Point defects in crystals that contain lithium: maximum atomic spin moment and gap between filled and empty levels

The table below lists the maximum atomic spin moment and gap between filled and empty levels of 10 point defects in crystals that contain lithium, as calculated with r2SCAN in GPAW.

```
crystal    crystal structure                                               defect  max. spin moment of an atom (μB)  gap between filled and empty levels (eV)
Li4HgP2                 R-3m                           Mn-doped, cell of 28 atoms                             3.897                                       0.0
LiNbCl6                  R-3                            W-doped, cell of 32 atoms                             0.726                                       0.0
LiBr                wurtzite                    Br interstitial, cell of 37 atoms                             0.319                                       1.0
LiInS2                 I-42d                                               25% Sb                             0.310                                       0.6
Li2S            antifluorite                           Cd-doped, cell of 48 atoms                             0.172                                       0.5
LiGaS2                Pna2_1     Li-on-S antisite (site 1 of 2), cell of 32 atoms                             0.164                                       0.6
LiC                     Immm              far pair of B dopants, cell of 32 atoms                             0.149                                       1.1
NaLiSiH6               F-43m                          H vacancy, cell of 35 atoms                             0.129                                       0.4
Li2GePbS4              I-42m                           Sb-doped, cell of 32 atoms                             0.115                                       0.1
CaLiP                  P-62m  P vacancy (next to 3 Ca and 6 Li), cell of 26 atoms                             0.022                                       0.0
```

Comparing the gap between filled and empty levels with the maximum atomic spin moment across the table reveals no consistent pattern. At the extremes of the table are Mn-doped Li4HgP2, whose maximum atomic spin moment of 3.897 μB is the largest maximum atomic spin moment listed, and the P vacancy in CaLiP, whose maximum atomic spin moment of 0.022 μB is the smallest maximum atomic spin moment.